This table collects PBEsol results for the elastic constant C33 and Poisson's ratio of 11 crystals that contain nickel. I performed the calculations with VASP 6.6.1.

| crystal | structure | C33 (GPa) | Poisson's ratio |
|---|---|---|---|
| Cs2NiO2 | I4/mmm | 54.9 | 0.3269 |
| Li2NiH4 | I4/mmm | 77.0 | 0.2962 |
| AlNiAg | I4mm | 174.6 | 0.3486 |
| ZnGaNi2 | P4/mmm | 176.0 | 0.3936 |
| NiAs2O6 | P-31m | 224.7 | 0.2756 |
| FeNiSe2 | P-3m1 | 236.8 | 0.3657 |
| AlNiCu | P3m1 | 300.3 | 0.3277 |
| NiPdSiGe | P4mm | 301.7 | 0.3758 |
| NiPt | P4/mmm | 306.5 | 0.3174 |
| NiMo | P4/mmm | 331.0 | 0.3277 |
| Al3CoNiRu | P3m1 | 377.8 | 0.2822 |

Sorting the crystals by Poisson's ratio reveals no clear pattern in the elastic constant C33. At the upper end of the Poisson's ratio values lies ZnGaNi2 with 0.3936. At the lower end lies NiAs2O6 with 0.2756. A nearly identical Poisson's ratio (0.3269 for Cs2NiO2, 0.3277 for NiMo) does not imply a similar elastic constant C33: the values are 54.9 GPa and 331.0 GPa.